### Calculated band gaps of crystals that contain lead

Using FLEUR and PBEsol, we obtained the band gaps of 6 crystals that contain lead, listed in the table that follows. All structures were taken from an earlier relaxation with rVV10. We include the mean atomic mass for reference. It is obtained from the formula, not computed.

```
crystal,structure,band gap (eV),mean atomic mass (u)
TiSnPb2O6,P4mm,1.11,67.70
Ge2SnPbSe4,Pm,0.45,98.38
PbO,P4/nmm,1.23,111.60
CdPbTeSe,R3m,0.80,131.55
MgPbTeSe,R3m,1.27,109.52
ZnPbTeSe,R3m,0.81,119.79
```

We find no clear relation between the mean atomic mass and the band gap in this table. MgPbTeSe has the largest band gap in the table, at 1.27 eV, and Ge2SnPbSe4 has the smallest band gap, at 0.45 eV. The calculations do not establish that every crystal in this set can be made. Some exist only on paper.